Mean nearest-neighbour distances computed for crystals of space group C222

Below are calculated values of the mean nearest-neighbour distances for 8 crystals of space group C222, obtained with PBEsol in VASP. The mean atomic mass is not a result of the calculations but follows directly from the formula.

```
crystal,mean nearest-neighbour distance (Å),mean atomic mass (u)
V2Zn3Al3,2.59,47.37
Al4Ni2W3,2.53,86.31
Mg3Ag5,2.81,76.53
Y2Fe3CoB4,2.16,44.75
ZrTaMo2Si8,2.53,57.40
TiSn2O6,1.86,42.36
Zr3MoO8,2.04,41.47
Al3SbAs2,2.50,58.76
```

Across the table, the mean nearest-neighbour distance ranges from 1.86 Å for TiSn2O6 to 2.81 Å for Mg3Ag5. On the whole, crystals with a larger mean nearest-neighbour distance also tend to have a higher mean atomic mass, although the trend is not without exceptions.

A counterexample is V2Zn3Al3, whose mean nearest-neighbour distance (2.59 Å) is larger than that of Al3SbAs2 (2.50 Å) but whose mean atomic mass (47.37 u) is lower than the value for Al3SbAs2 (58.76 u). Although the mean nearest-neighbour distance is almost identical for Al4Ni2W3 (2.53 Å) and Al3SbAs2 (2.50 Å), the mean atomic mass is 86.31 u for the former and 58.76 u for the latter.